### Crystals of space group Pm-3n compared by minimum optical phonon frequency, elastic constant C11 and lattice parameter a

We calculated the minimum optical phonon frequency, elastic constant C11 and lattice parameter a for 11 crystals of space group Pm-3n with PET-OMat-S in UPET, and the results are listed below.

| crystal | min. optical phonon at Γ (cm⁻¹) | C11 (GPa) | a (Å) |
|---|---|---|---|
| Ti3Cu | 137.19 | 226.09 | 4.9918 |
| Nb3Co | 120.52 | 372.20 | 5.0914 |
| Mn3Ga | 119.58 | 341.87 | 4.5304 |
| TiMo3 | 118.69 | 384.04 | 5.0429 |
| PtMo3 | 88.85 | 398.29 | 5.0035 |
| MoGe3 | 82.98 | 227.54 | 5.0539 |
| OsRe3 | 71.30 | 581.64 | 4.9442 |
| LiTa3 | 65.46 | 262.72 | 5.1622 |
| NbGe3 | 65.15 | 216.15 | 5.1649 |
| Ta3Ga | 53.12 | 242.17 | 5.1985 |
| TiGe3 | 27.11 | 156.36 | 5.1573 |

There is a tendency here: a larger lattice parameter a usually goes along with a lower minimum optical phonon frequency. Here is one case that does not fit: the lattice parameter a is 5.0914 Å for Nb3Co and 4.9442 Å for OsRe3, while the minimum optical phonon frequency is 120.52 cm⁻¹ for Nb3Co and 71.30 cm⁻¹ for OsRe3, so Nb3Co has the higher minimum optical phonon frequency of the two. The 3 crystals that contain germanium have a mean minimum optical phonon frequency of 58.41 cm⁻¹. For the others, the mean is 96.84 cm⁻¹.